Results for films with (101) faces that contain oxygen: band gap, mean nearest-neighbour distance, ionisation energy and surface energy

The following table contains calculated values of the band gap, mean nearest-neighbour distance, ionisation energy and surface energy for 11 films with (101) faces that contain oxygen. The calculations were performed in the unnamed plane-wave code with r2SCAN.

```
crystal,crystal structure,film,band gap (eV),mean nearest-neighbour distance (Å),ionisation energy (eV),surface energy (J/m²)
BeO(101),P4_2/mnm,9.3 Å,6.2,1.5613,7.494,1.8
SiO2(101),P4_12_12,8.2 Å,6.2,1.6228,8.982,1.2
ScVO4(101),I4_1/a,4.4 Å,3.6,1.7543,7.650,0.6
BiVO4(101),I4_1/a,14.0 Å,2.7,1.7978,6.290,0.4
HfGeO4(101),I4_1/a,8.8 Å,4.0,1.8123,6.444,1.8
CaWO4(101),I4_1/a,9.5 Å,4.8,1.8748,6.377,0.7
Sr3Al2O6(101),I4/mmm,3.7 Å,3.2,1.9898,5.043,1.0
HfO2(101),P4_2/nmc,5.8 Å,4.8,2.0776,6.889,1.3
Ba3Lu2O6(101),I4/mmm,4.2 Å,3.0,2.2317,4.184,0.7
ZrSO(101),P4/nmm,9.3 Å,1.7,2.2720,5.599,1.4
LaZnPO(101),P4/nmm,3.6 Å,2.1,2.2833,4.074,0.7
```

- The data indicate that ionisation energy and band gap tend to increase together. A higher ionisation energy is mostly accompanied by a larger band gap.
- This does not hold for ScVO4(101) and CaWO4(101). The ionisation energy is 7.650 eV for ScVO4(101) and 6.377 eV for CaWO4(101), whereas the band gap is 3.6 eV for ScVO4(101) and 4.8 eV for CaWO4(101), so that the band gap of ScVO4(101) is smaller.
- A second exception is given by BiVO4(101) and Sr3Al2O6(101). Of the two, the higher ionisation energy belongs to BiVO4(101) (6.290 eV, against 5.043 eV for Sr3Al2O6(101)), while its band gap of 2.7 eV is nonetheless smaller than the 3.2 eV of Sr3Al2O6(101).
- The ionisation energy is nearly the same for BiVO4(101) and CaWO4(101) (6.290 eV and 6.377 eV), but their band gaps differ clearly, at 2.7 eV and 4.8 eV.